For 10 point defects in crystals that contain germanium, the outward shift of the neighbours, defect formation energy and maximum shift of a host atom were calculated with PET-OMAD-S, using UPET 0.3.1, and are collected in the following table.

```json
[
  {"crystal": "Si3Ge3Sn2C2", "crystal structure": "R3m", "defect": "Ge-on-Sn antisite (4-fold site), cell of 30 atoms", "mean outward shift of neighbours (Å)": -0.2, "defect formation energy (eV)": -0.564, "max. shift of a host atom (Å)": 0.197},
  {"crystal": "Ti2SiGe", "crystal structure": "P2_1/m", "defect": "Ti vacancy (site 2 of 4), cell of 31 atoms", "mean outward shift of neighbours (Å)": -0.1, "defect formation energy (eV)": 3.037, "max. shift of a host atom (Å)": 0.151},
  {"crystal": "Si2GeSn", "crystal structure": "Pmm2", "defect": "Ge-on-Sn antisite (site 2 of 2), cell of 24 atoms", "mean outward shift of neighbours (Å)": -0.1, "defect formation energy (eV)": -0.212, "max. shift of a host atom (Å)": 0.147},
  {"crystal": "GePb4C3", "crystal structure": "P-4m2", "defect": "C vacancy (site 1 of 2), cell of 31 atoms", "mean outward shift of neighbours (Å)": -0.2, "defect formation energy (eV)": -2.727, "max. shift of a host atom (Å)": 0.549},
  {"crystal": "Si2Ge5C", "crystal structure": "P3m1", "defect": "C-on-Si antisite (next to 4 Ge), −0.5% biaxial strain in the (0001) plane, cell of 32 atoms", "mean outward shift of neighbours (Å)": -0.3, "defect formation energy (eV)": 1.575, "max. shift of a host atom (Å)": 0.339},
  {"crystal": "Si5GeSn2", "crystal structure": "R3m", "defect": "Sn-on-Ge antisite, cell of 32 atoms", "mean outward shift of neighbours (Å)": 0.1, "defect formation energy (eV)": 0.263, "max. shift of a host atom (Å)": 0.120},
  {"crystal": "SiGe2", "crystal structure": "F222", "defect": "Ge vacancy (next to 4 Si), −1% biaxial strain in the (110) plane, cell of 29 atoms", "mean outward shift of neighbours (Å)": -0.5, "defect formation energy (eV)": 2.939, "max. shift of a host atom (Å)": 0.547},
  {"crystal": "W4Si7Ge", "crystal structure": "Amm2", "defect": "Si vacancy (site 3 of 5), cell of 23 atoms", "mean outward shift of neighbours (Å)": 0.0, "defect formation energy (eV)": 2.123, "max. shift of a host atom (Å)": 0.159},
  {"crystal": "GeTe", "crystal structure": "R3m", "defect": "Ge-on-Te antisite, −1.6% biaxial strain in the (0001) plane, cell of 32 atoms", "mean outward shift of neighbours (Å)": -0.2, "defect formation energy (eV)": 1.244, "max. shift of a host atom (Å)": 0.246},
  {"crystal": "Ge6Te3SeS2", "crystal structure": "P1", "defect": "Ge-on-S antisite (site 1 of 2), cell of 24 atoms", "mean outward shift of neighbours (Å)": 0.0, "defect formation energy (eV)": 1.171, "max. shift of a host atom (Å)": 0.095}
]
```

The largest maximum shift of a host atom in the table is found for the C vacancy in GePb4C3 (0.549 Å), and the smallest for the Ge-on-S antisite in Ge6Te3SeS2 (0.095 Å). The outward shift of the neighbours and the maximum shift of a host atom broadly run in opposite directions: the crystals with a larger outward shift of the neighbours mostly have a smaller maximum shift of a host atom. Against this tendency, the C vacancy in GePb4C3 has a larger outward shift of the neighbours than the C-on-Si antisite in Si2Ge5C (-0.2 Å against -0.3 Å) and still a larger maximum shift of a host atom (0.549 Å against 0.339 Å). A mean maximum shift of a host atom of 0.362 Å is found for the 3 crystals that contain carbon, compared with 0.209 Å for the rest. The energies listed are for neutral defects, where atoms are exchanged with the pure elements.